### Volume per atom and formation energy of crystals that contain silicon

For 12 crystals that contain silicon, the table gives the volume per atom and formation energy as calculated with PET-OMat-S in UPET. Mean atomic masses come straight from the formula, not from the calculations.

```json
[
  {"crystal": "Si3Ge5Pb2", "structure": "Cm", "volume per atom (Å³)": 25.924, "mean atomic mass (u)": 86.2, "formation energy (eV/atom)": 0.1749},
  {"crystal": "Cr3Mo3Si2", "structure": "R32", "volume per atom (Å³)": 13.218, "mean atomic mass (u)": 62.5, "formation energy (eV/atom)": -0.2665},
  {"crystal": "NbSi5C6", "structure": "P3m1", "volume per atom (Å³)": 11.137, "mean atomic mass (u)": 25.4, "formation energy (eV/atom)": -0.1095},
  {"crystal": "Ir3Mo3SiGe2", "structure": "P-6", "volume per atom (Å³)": 15.025, "mean atomic mass (u)": 115.3, "formation energy (eV/atom)": -0.1971},
  {"crystal": "Ni6SiS2", "structure": "I4mm", "volume per atom (Å³)": 12.168, "mean atomic mass (u)": 49.4, "formation energy (eV/atom)": -0.3721},
  {"crystal": "SiGeSn", "structure": "Imma", "volume per atom (Å³)": 26.472, "mean atomic mass (u)": 73.1, "formation energy (eV/atom)": 0.1215},
  {"crystal": "HfTiSi2Ge2", "structure": "C2", "volume per atom (Å³)": 16.191, "mean atomic mass (u)": 71.3, "formation energy (eV/atom)": -0.4338},
  {"crystal": "Al3Co8Si5", "structure": "P1", "volume per atom (Å³)": 11.251, "mean atomic mass (u)": 43.3, "formation energy (eV/atom)": -0.5856},
  {"crystal": "Si2SnC", "structure": "Fmm2", "volume per atom (Å³)": 18.956, "mean atomic mass (u)": 46.7, "formation energy (eV/atom)": 0.3928},
  {"crystal": "TiMoSi", "structure": "I4_1md", "volume per atom (Å³)": 16.346, "mean atomic mass (u)": 57.3, "formation energy (eV/atom)": 0.1706},
  {"crystal": "SiSn2Pb", "structure": "Pmm2", "volume per atom (Å³)": 33.825, "mean atomic mass (u)": 118.2, "formation energy (eV/atom)": 0.2259},
  {"crystal": "TiVSi2Ge2", "structure": "C2", "volume per atom (Å³)": 14.462, "mean atomic mass (u)": 50.0, "formation energy (eV/atom)": -0.3714}
]
```

On the whole, the volume per atom is larger where the mean atomic mass is higher. The tendency does not hold for Cr3Mo3Si2 and Si2SnC: Cr3Mo3Si2 has the higher mean atomic mass, 62.5 u against 46.7 u, but a smaller volume per atom, 13.218 Å³ against 18.956 Å³. Grouping the crystals helps here: the 3 that contain tin have a mean volume per atom of 26.418 Å³, the rest a mean of 15.080 Å³. SiSn2Pb has the largest volume per atom in the table, 33.825 Å³, and NbSi5C6 the smallest, 11.137 Å³.